For each of 9 point defects in crystals that contain gallium, the change in volume per atom and distance to the site's neighbours were calculated with SevenNet-0+D3(BJ), using SevenNet, and are entered in the table.

```
crystal,crystal structure,defect,change in volume (%),mean distance to neighbours (Å)
Al2GaSb3,I-4m2,"Se-doped, cell of 30 atoms",-2.0,2.49
YSc2GaN4,Pmmm,"Si-doped, cell of 32 atoms",2.9,2.47
Ga2SbP,P-4m2,12.5% Ge,0.5,2.42
GaAlP2,R3m,"As-doped, −2.4% biaxial strain in the (0001) plane, cell of 32 atoms",0.4,2.41
GaAgSe2,I-42d,"Al-doped, cell of 40 atoms",-0.1,2.41
TaGaO4,P2/c,6.25% S,4.2,2.28
ScAlGaN3,P3m1,"Ti-doped, cell of 24 atoms",-2.2,2.13
Sc2GaN3,P-3m1,"Si-doped, cell of 24 atoms",-2.3,2.02
Al4GaN5,R3m,20% O,4.5,1.98
```

In this table the change in volume per atom and the distance to the site's neighbours show no clear relation. The 4 crystals that contain nitrogen have a mean distance to the site's neighbours of 2.15 Å, the others one of 2.40 Å.